Formation energy, net spin moment per atom outside the frozen 4f shells and volume per atom across crystals that contain lead

Calculated values of the formation energy, net spin moment per atom outside the frozen 4f shells and volume per atom are reported here for 6 crystals that contain lead. All calculations used PBE as implemented in VASP.

\begin{tabular}{lrrrr}
\hline
crystal & structure & formation energy (eV/atom) & net moment per atom, without frozen 4f (μB) & volume per atom (Å³) \\
\hline
ErCrPb & P-62m & 0.06 & 1.20 & 23.26 \\
NdCo2Pb2 & P4/nmm & 0.05 & 0.00 & 21.50 \\
Dy12Mn2Co3Pb & Immm & -0.15 & 0.09 & 24.59 \\
Er5Fe2Pb & I4/mcm & -0.18 & 0.00 & 24.82 \\
Pr3Ni4Pb4 & Immm & -0.26 & 0.00 & 22.53 \\
Dy5NiPb3 & P6\_3/mcm & -0.53 & 0.00 & 27.08 \\
\hline
\end{tabular}

In terms of formation energy, ErCrPb (0.06 eV/atom) and Dy5NiPb3 (-0.53 eV/atom) mark the two ends of the range. As a rule, though not without exception, the crystals with a larger net spin moment per atom outside the frozen 4f shells also show a higher formation energy. The tendency does not hold for Dy12Mn2Co3Pb compared with NdCo2Pb2. Although the net spin moment per atom outside the frozen 4f shells of Dy12Mn2Co3Pb is larger, 0.09 μB as opposed to 0.00 μB, its formation energy of -0.15 eV/atom is lower than the 0.05 eV/atom of NdCo2Pb2.